A survey of point defects in crystals that contain hafnium by calculated change in volume per atom, density of states near the Fermi level and distance to the site's neighbours

Listed below are 11 point defects in crystals that contain hafnium, each with its change in volume per atom, density of states near the Fermi level and distance to the site's neighbours as calculated with PBEsol in the unnamed plane-wave code.

| crystal | crystal structure | defect | change in volume (%) | DOS within 0.4 eV of the Fermi level (states/eV per atom) | mean distance to neighbours (Å) |
|---|---|---|---|---|---|
| Hf5Si3 | P6_3/mcm | Sb-doped, cell of 32 atoms | 1.5 | 0.5 | 2.94 |
| HfRh3 | Cu3Au type | Ta-doped, cell of 32 atoms | -0.5 | 0.9 | 2.72 |
| Hf4Co7Ge6 | Im-3m | Ni-doped, cell of 34 atoms | 0.4 | 0.5 | 2.48 |
| Zr5HfN6 | P-1 | Pb-doped, cell of 24 atoms | 3.5 | 0.3 | 2.46 |
| Hf2TiC3 | I4/mmm | B-doped, cell of 30 atoms | 0.7 | 0.2 | 2.31 |
| ZrHf2TiN4 | C2/m | O-doped, cell of 32 atoms | 0.1 | 0.4 | 2.31 |
| Zr2Hf3N5 | R-3m | 16.7% Sc | -0.5 | 0.3 | 2.26 |
| Hf3TiC4 | C2/m | Nb-doped, cell of 32 atoms | -0.7 | 0.2 | 2.25 |
| Zr2Hf2TiN5 | R3m | Sn-doped, cell of 40 atoms | 1.0 | 0.3 | 2.24 |
| HfWGeC | R3m | N-doped, cell of 28 atoms | -0.2 | 0.4 | 2.19 |
| Hf2WMoO10 | Cm | 5% N | 1.2 | 0.1 | 2.07 |

At the top of the range in change in volume per atom stands Pb-doped Zr5HfN6 with 3.5 %, while Nb-doped Hf3TiC4, with -0.7 %, sits at the bottom. No clear connection between the distance to the site's neighbours and the change in volume per atom appears in these data. Despite almost equal distances to the site's neighbours, 2.48 Å for Ni-doped Hf4Co7Ge6 and 2.46 Å for Pb-doped Zr5HfN6, the two differ clearly in change in volume per atom: 0.4 % against 3.5 %.